The following table gathers 10 crystals that contain zinc, together with their effective electron mass, band gap and volume per atom as calculated at the r2SCAN level in GPAW. Only the mean atomic mass stands apart here, as it is obtained from the formula and not from the calculations.

| crystal | structure | electron mass (mₑ) | band gap (eV) | mean atomic mass (u) | volume per atom (Å³) |
|---|---|---|---|---|---|
| ZnHgS2 | R3m | 0.11 | 0.825 | 82.5 | 22.7 |
| ZnS | P6_3mc | 0.20 | 2.752 | 48.7 | 19.4 |
| Mg3Zn3Al4N8 | C2 | 0.25 | 2.441 | 27.2 | 11.2 |
| K6ZnS4 | P6_3mc | 0.41 | 2.405 | 38.9 | 28.5 |
| ZnCd3Te2SeS | Pm | 0.09 | 0.324 | 96.1 | 29.2 |
| MgZn2Se3 | Imm2 | 0.16 | 2.307 | 65.3 | 23.8 |
| Zn5HgTe3S3 | P3m1 | 0.14 | 0.511 | 83.9 | 25.0 |
| CaZn2O3 | P3m1 | 0.26 | 1.635 | 36.5 | 13.5 |
| ZnS | P3m1 | 0.20 | 2.723 | 48.7 | 19.4 |
| ZnGeO2 | Cmmm | 0.33 | 0.747 | 42.5 | 14.9 |

As for the volume per atom, the two ends of the range are marked by ZnCd3Te2SeS with 29.2 Å³ and by Mg3Zn3Al4N8 with 11.2 Å³. There is a general tendency in the table for the mean atomic mass to increase as the volume per atom increases. Not every pair follows the trend. Compare K6ZnS4 and ZnHgS2: the volume per atom is 28.5 Å³ for K6ZnS4 and 22.7 Å³ for ZnHgS2, while the mean atomic mass is 38.9 u and 82.5 u, so here the mean atomic mass is lower for the crystal whose volume per atom is larger. For the 6 crystals in the table that contain sulfur, the volume per atom averages 24.0 Å³. The other crystals have a mean volume per atom of 15.8 Å³.